### Ionisation energy and band gap calculated for films with (10-10) faces

I calculated the ionisation energy and band gap of 8 films with (10-10) faces with PBE+D3(BJ), using SIESTA, and collected the results in the following table. The crystal structures used here had been relaxed beforehand with PBEsol.

| crystal | crystal structure | film | ionisation energy (eV) | band gap (eV) |
|---|---|---|---|---|
| GaInO3(10-10) | P6_3/mmc | 11.5 Å | 5.9 | 1.0 |
| CdSe(10-10) | wurtzite | 18.6 Å | 5.7 | 1.2 |
| AlP(10-10) | wurtzite | 6.7 Å | 5.7 | 1.8 |
| CdO(10-10) | wurtzite | 15.7 Å | 5.5 | 0.3 |
| ZnTe(10-10) | wurtzite | 11.1 Å | 5.1 | 2.0 |
| AlInCu2O4(10-10) | P-3m1 | 8.0 Å | 4.9 | 0.5 |
| GaSb(10-10) | wurtzite | 3.7 Å | 4.8 | 1.3 |
| In6SbAs2P3(10-10) | P31m | 19.2 Å | 4.7 | 0.7 |

Within this set of crystals, band gap and ionisation energy showed no clear connection.